The table below lists minimum optical phonon frequency, bulk modulus, shear modulus and mean nearest-neighbour distance for 9 crystals of space group C2 that contain oxygen, all calculated with MACE-MPA-0 in MACE 0.3.16.

```
crystal    min. optical phonon at Γ (cm⁻¹)  bulk modulus (GPa)  shear modulus (GPa)  mean nearest-neighbour distance (Å)
GeC2O6                               154.1               117.9                 72.7                                 1.43
Si2SnCO8                             103.2                33.1                 30.3                                 1.57
KInP2O7                               33.5                26.1                 13.0                                 1.71
CdSi2GeO7                             34.6               157.6                 55.8                                 1.72
SiGe2SnO8                             66.2                16.3                 22.2                                 1.73
CdSi2SnO7                             46.7               146.0                 60.4                                 1.73
HfCdSi2O7                             17.8               143.2                 55.5                                 1.73
CdSi2PbO7                             59.8               118.5                 48.4                                 1.75
LuScTa2O8                            101.2               161.5                 63.4                                 1.96
```

On the whole, the shear modulus follows the bulk modulus: a crystal with a higher bulk modulus usually has a higher shear modulus. Look at CdSi2GeO7 and GeC2O6 to see that the rule is not strict: CdSi2GeO7 has a higher bulk modulus (157.6 GPa against 117.9 GPa), but a lower shear modulus (55.8 GPa against 72.7 GPa). The highest bulk modulus in the table belongs to LuScTa2O8 (161.5 GPa), the lowest to SiGe2SnO8 (16.3 GPa). In the series CdSi2GeO7 157.6 GPa, CdSi2SnO7 146.0 GPa, CdSi2PbO7 118.5 GPa, only one element changes, moving down its group, and the bulk modulus falls at every step. With bulk moduli of 117.9 GPa and 118.5 GPa, GeC2O6 and CdSi2PbO7 are almost alike in this respect, yet their shear moduli differ clearly (72.7 GPa and 48.4 GPa).